7 films with (010) faces listed. Their minimum direct gap, ionisation energy and electron affinity were calculated with vdW-DF2, run in SIESTA. Crystal structures: relaxed with PBE first. The values here were calculated on those.

```
crystal	crystal structure	film	minimum direct gap (eV)	ionisation energy (eV)	electron affinity (eV)
GeSnS2(010)	Cm	5.9 Å	1.092	4.85	4.1
ScInN2(010)	C2/m	6.5 Å	0.359	4.54	4.2
GeSnO4(010)	Cmmm	6.6 Å	1.073	7.86	6.8
MgSiN2(010)	Pna2_1	16.2 Å	3.271	5.64	2.6
ZnAs(010)	Pbca	7.3 Å	1.220	5.09	4.0
TiGeO4(010)	Cmmm	13.0 Å	1.276	8.03	6.7
Al5GaSb6(010)	Cm	19.8 Å	1.040	4.78	3.9
```

TiGeO4(010) has the highest ionisation energy in the table, 8.03 eV. ScInN2(010) has the lowest, 4.54 eV. Trend: larger minimum direct gap, higher ionisation energy. It holds for most rows, not all.

Not all pairs follow. For ZnAs(010), minimum direct gap is 1.220 eV and ionisation energy is 5.09 eV. For GeSnO4(010), minimum direct gap is 1.073 eV and ionisation energy is 7.86 eV. So the larger minimum direct gap comes with the lower ionisation energy here. The 3 crystals that contain germanium average 6.91 eV in ionisation energy. The others average 5.01 eV.